**Calculated mean nearest-neighbour distance and density of crystals of space group P-4m2 that contain palladium**

For 7 crystals of space group P-4m2 that contain palladium, the mean nearest-neighbour distance and density were computed with r2SCAN. The program used was the unnamed code. The table summarises the results. Only the mean atomic mass is not a calculated quantity here, as it follows from the formula.

```
crystal        mean nearest-neighbour distance (Å)  density (g/cm³)  mean atomic mass (u)
Sc2Al3Pd3                                     2.78            6.191                 61.26
Zr2PdSb3                                      2.91            8.031                109.02
Sc2PdPtSb2                                    2.74            8.244                105.82
Ti2PdPtGe2                                    2.56            8.628                 90.42
Ti2Al2Cu2PdPt                                 2.64            8.419                 72.29
NiPd2RuGe2                                    2.43            9.954                 86.31
Zr2NiPdSn2                                    2.68            7.992                 97.50
```

There is a general tendency for the mean nearest-neighbour distance to be smaller where the density is higher. The tendency does not hold for every pair. Compare Zr2PdSb3 and Sc2Al3Pd3: Zr2PdSb3 has the higher density (8.031 g/cm³ against 6.191 g/cm³), while its mean nearest-neighbour distance is larger (2.91 Å against 2.78 Å). Among these crystals, the mean nearest-neighbour distance is largest for Zr2PdSb3 and smallest for NiPd2RuGe2, with values of 2.91 Å and 2.43 Å respectively.